## Calculated values: maximum gap near the Fermi level and maximum atomic spin moment of carbon-doped crystals that contain nitrogen

The table below lists maximum gap near the Fermi level and maximum atomic spin moment for 10 carbon-doped crystals that contain nitrogen, calculated with HSE06@PBE in GPAW. The structures had been relaxed with r2SCAN beforehand.

\begin{tabular}{lrrrr}
\hline
crystal & crystal structure & defect & max. gap near the Fermi level (eV) & max. spin moment of an atom (μB) \\
\hline
Si2GeN4 & P2\_1/m & C-doped, cell of 28 atoms & 2.632 & 0.23 \\
Al4GaInN6 & Cm & C-doped, cell of 48 atoms & 2.059 & 0.18 \\
Al3Ga2InN6 & Cm & C-doped, cell of 36 atoms & 1.309 & 0.18 \\
Si5GeN8 & Pm & C-doped, cell of 42 atoms & 3.091 & 0.23 \\
Al5InN6 & Cm & C-doped, cell of 36 atoms & 2.277 & 0.18 \\
Ge3Sn3N8 & P-6 & C-doped, cell of 28 atoms & 1.747 & 0.24 \\
AlBN2 & Pm & C-doped, cell of 32 atoms & 1.259 & 0.19 \\
Sn3N4 & P31c & C-doped, cell of 28 atoms & 1.438 & 0.25 \\
Si3N4 & P31c & C-doped, cell of 28 atoms & 3.122 & 0.23 \\
Li4HN & I4\_1/a & C-doped, cell of 60 atoms & 1.471 & 0.21 \\
\hline
\end{tabular}

Knowing the maximum atomic spin moment of a crystal here tells you little about its maximum gap near the Fermi level. Maximum gap near the Fermi level ranges from 1.259 eV for C-doped AlBN2 to 3.122 eV for C-doped Si3N4. 3 of the crystals contain silicon. Their mean maximum gap near the Fermi level is 2.948 eV, compared with 1.651 eV for the rest.